## Calculated bulk modulus and mean nearest-neighbour distance of crystals of space group Imm2

Below are the bulk modulus and mean nearest-neighbour distance of 14 crystals of space group Imm2. They were calculated with PBEsol. The program was GPAW.

```
crystal     bulk modulus (GPa)  mean nearest-neighbour distance (Å)
NaLi5S3                  38.78                                2.454
SiGe4Sn                  64.75                                2.480
ZnCd2Te3                 42.89                                2.684
AlB2Sb3                  82.53                                2.329
Si5Ge4C                  93.63                                2.207
Al2BSbAs2                80.09                                2.248
AlB2As3                 109.28                                2.137
AlIn2As2P                65.64                                2.474
Al2GaAs3                 71.88                                2.461
Al5As4P                  75.06                                2.426
Si2GeSnC2               120.72                                2.044
GaIn2BiSb2               43.51                                2.761
ZnCdHgTe3                44.77                                2.723
Si5Sn                    81.79                                2.385
```

The highest bulk modulus belongs to Si2GeSnC2. The lowest bulk modulus belongs to NaLi5S3. The table shows a tendency. The bulk modulus mostly falls as the mean nearest-neighbour distance grows. SiGe4Sn and NaLi5S3 form an exception. SiGe4Sn has the larger mean nearest-neighbour distance of the two, with 2.480 Å against 2.454 Å. Its bulk modulus, however, is higher, with 64.75 GPa against 38.78 GPa. Compare NaLi5S3 with Al2GaAs3. Their mean nearest-neighbour distance is close, at 2.454 Å and 2.461 Å. Their bulk modulus is clearly different, at 38.78 GPa and 71.88 GPa.

Whether each of these crystals can be made is not shown by these calculations. Some have so far existed only on paper.